This table gives Young's modulus, volume per atom and minimum direct gap for 9 crystals that contain tellurium. The values are not measured. They were calculated with r2SCAN, using GPAW 26.7.0.

```
crystal        structure  Young's modulus (GPa)  volume per atom (Å³)  minimum direct gap (eV)
TiOsTe      half-Heusler                 182.97                 19.13                      0.9
TiRuTe      half-Heusler                 158.55                 18.90                      1.7
Zn2HgTe2Se         I-4m2                  55.72                 28.53                      0.7
Li2Ga2TeS3            C2                  54.02                 22.34                      3.0
ZnCdTe2            I-42d                  50.82                 31.44                      1.5
ZnHgTeSe            Pmm2                  49.72                 28.75                      0.3
Li2Te       antifluorite                  47.21                 23.19                      3.8
ZnCd2Te3           I-4m2                  45.36                 32.72                      1.3
ZnCd2Te3            P3m1                  44.52                 32.71                      1.2
```

Of all crystals in the table, TiOsTe has the highest Young's modulus and ZnCd2Te3 (P3m1) the lowest. In general, the Young's modulus is lower where the volume per atom is larger, although there are exceptions. The tendency does not hold for ZnCdTe2 and Li2Te. For ZnCdTe2, the volume per atom is 31.44 Å³ and the Young's modulus is 50.82 GPa. For Li2Te, they are 23.19 Å³ and 47.21 GPa. So ZnCdTe2 has the larger volume per atom but the higher Young's modulus. Split the table in two groups. The 5 crystals that contain zinc have a mean Young's modulus of 49.23 GPa, and all others have a mean of 110.69 GPa.